# Distance to the site's neighbours, maximum gap near the Fermi level and change in volume per atom across bromine-doped crystals

For 9 bromine-doped crystals, we calculated the distance to the site's neighbours, maximum gap near the Fermi level and change in volume per atom with PBE+D3(BJ) in the unnamed plane-wave code, and the results are gathered in the table below.

\begin{tabular}{lrrrrr}
\hline
crystal & crystal structure & defect & mean distance to neighbours (Å) & max. gap near the Fermi level (eV) & change in volume (\%) \\
\hline
CaCl2 & R-3m & Br-doped, cell of 48 atoms & 2.89 & 5.086 & 0.598 \\
Zr3Se4S2 & R3 & Br-doped, cell of 36 atoms & 2.82 & 0.340 & 0.472 \\
Sn3Se2S4 & P-3m1 & Br-doped, cell of 36 atoms & 2.88 & 0.722 & 0.290 \\
GaIn3Se4 & P3m1 & Br-doped, cell of 32 atoms & 2.82 & 0.282 & 0.288 \\
HfSe2 & CdI2 type & Br-doped, cell of 27 atoms & 2.81 & 0.411 & -0.212 \\
ScSbTeSe2 & R3m & Br-doped, cell of 35 atoms & 2.76 & 0.489 & -0.490 \\
BiI & P-1 & Br-doped, cell of 32 atoms & 2.96 & 0.488 & -0.704 \\
Ga3In3Te4Se2 & Cm & Br-doped, cell of 36 atoms & 2.81 & 0.426 & -0.879 \\
MnPbI4 & R-3m & Br-doped, cell of 24 atoms & 2.77 & 1.331 & -0.961 \\
\hline
\end{tabular}

For this set of crystals, the distance to the site's neighbours and the maximum gap near the Fermi level vary without any clear link between them. Among these crystals, Br-doped CaCl2 has the largest maximum gap near the Fermi level, at 5.086 eV, and Br-doped GaIn3Se4 the smallest maximum gap near the Fermi level, at 0.282 eV. The 6 crystals that contain selenium have a mean maximum gap near the Fermi level of 0.445 eV, while the others have a mean of 2.302 eV.